# Elastic constant C44, elastic constant C13, Poisson's ratio and Young's modulus of crystals of three elements

Here we collect 11 crystals of three elements together with their elastic constant C44, elastic constant C13, Poisson's ratio and Young's modulus. Every value was calculated with PET-OMat-S, using UPET.

```
crystal	structure	C44 (GPa)	C13 (GPa)	Poisson's ratio	Young's modulus (GPa)
YPd4B	P6/mmm	39	87	0.333	137
Co2Ni2Ag	R-3m	49	85	0.323	173
MnRu3Ge4	R3	54	86	0.303	174
In3As2N	I-4m2	34	49	0.301	74
Co2Ni3O5	R-3m	85	127	0.300	213
SrClF	P4/nmm	23	35	0.290	60
Mn2Co3Pt2	I4/mmm	142	128	0.251	283
TaMoN2	P-3m1	269	227	0.250	513
Mn9Ni2Pt	P4/mmm	130	105	0.232	236
Sc4InN5	I4/m	144	109	0.215	314
B4AsP3	I-42m	159	65	0.131	316
```

The elastic constant C13 ranges from 35 GPa for SrClF up to 227 GPa for TaMoN2. In most of the table, the elastic constant C13 grows with the elastic constant C44, so that a higher elastic constant C44 tends to come with a higher elastic constant C13. B4AsP3 and Co2Ni3O5 go against the tendency. Although the elastic constant C44 of B4AsP3 is higher (159 GPa versus 85 GPa), its elastic constant C13 is lower than that of Co2Ni3O5 (65 GPa versus 127 GPa).